Results for point defects in crystals that contain bismuth: maximum shift of a host atom and defect formation energy

For 12 point defects in crystals that contain bismuth, maximum shift of a host atom and defect formation energy were calculated with PET-OMAD-S in UPET and are tabulated below.

\begin{tabular}{lrrrr}
\hline
crystal & crystal structure & defect & max. shift of a host atom (Å) & defect formation energy (eV) \\
\hline
Na6BiSb & P-6m2 & Li interstitial, cell of 25 atoms & 2.97 & -0.2 \\
ScBiTe2Se & – & Bi vacancy, sheet, cell of 19 atoms & 0.57 & 1.4 \\
BaHfBiSb & R3m & Sb vacancy, cell of 27 atoms & 0.43 & 2.8 \\
Pd3Bi2S2 & R-3m & Bi-on-Pd antisite, cell of 28 atoms & 0.39 & 1.8 \\
LaBi & rock salt & La interstitial, cell of 33 atoms & 0.30 & 2.7 \\
In2Bi & P6\_3/mmc & Bi vacancy, cell of 35 atoms & 0.27 & 0.7 \\
Ge2BiSbTe5 & Cm & Sb-on-Bi antisite, cell of 36 atoms & 0.24 & 0.2 \\
Al2BiSb & Pm & Sb-on-Al antisite (site 6 of 6), cell of 24 atoms & 0.23 & 0.8 \\
PdBi & NiAs type & Pd interstitial, cell of 33 atoms & 0.18 & 0.1 \\
Ga3BiP2 & I-4m2 & Ga interstitial, cell of 31 atoms & 0.16 & 1.6 \\
BiSbTe3 & – & Te vacancy (next to 2 Bi and 1 Sb), sheet, cell of 19 atoms & 0.16 & 1.3 \\
BiSbTeSe2 & – & Se vacancy (next to 2 Bi and 1 Sb), sheet, cell of 19 atoms & 0.16 & 1.3 \\
\hline
\end{tabular}

Sorting by the defect formation energy gives no clear trend in the maximum shift of a host atom. Neutral defects only. Atoms are exchanged with the pure elements.